**Calculated substitution energy and maximum gap near the Fermi level across point defects in crystals that contain aluminium**

We computed substitution energy and maximum gap near the Fermi level with PBE in GPAW for 14 point defects in crystals that contain aluminium, and the table gives the results.

| crystal | crystal structure | defect | substitution energy (eV) | max. gap near the Fermi level (eV) |
|---|---|---|---|---|
| Al5GaAs6 | Cm | Ge-doped, cell of 36 atoms | 1.69 | 0.930 |
| KAlF4 | I-4m2 | Sr-doped, cell of 48 atoms | 0.80 | 6.281 |
| Al2AsP | Pm | Se-doped, cell of 24 atoms | 0.38 | 1.284 |
| Al3SbAs2 | P3m1 | P-doped, cell of 24 atoms | −0.15 | 0.633 |
| Al2SbAs | P-4m2 | Pb-doped, cell of 32 atoms | 1.45 | 0.207 |
| Al6SbAs4P | P3m1 | Si-doped, cell of 48 atoms | 1.76 | 0.719 |
| Al2O3 | R-3 | Si-doped, cell of 40 atoms | 5.07 | 4.511 |
| Al3AsP2 | P3m1 | Se-doped, cell of 48 atoms | 0.77 | 1.192 |
| AlCuS2 | I-42d | Cd-doped, cell of 32 atoms | 1.63 | 1.362 |
| AlGa2As3 | I-4m2 | Ge-doped, cell of 30 atoms | 1.61 | 0.350 |
| AlInS3 | R32 | Zn-doped, cell of 30 atoms | 1.08 | 1.354 |
| InAlN2 | Pmc2_1 | Cd-doped, +0.8% biaxial strain in the (001) plane, cell of 32 atoms | 2.17 | 1.080 |
| AlAuO2 | P6_3/mmc | Zn-doped, cell of 32 atoms | 4.46 | 0.732 |
| Al2CdTe4 | I-4 | Li-doped, cell of 35 atoms | 0.03 | 1.769 |

For these crystals, the substitution energy does not follow the maximum gap near the Fermi level in any consistent way. Although Si-doped Al6SbAs4P and Zn-doped AlAuO2 share nearly the same maximum gap near the Fermi level, 0.719 eV and 0.732 eV, their substitution energies of 1.76 eV and 4.46 eV are clearly different. The defect energies assume atoms are exchanged with the pure elements, and the defects carry no charge.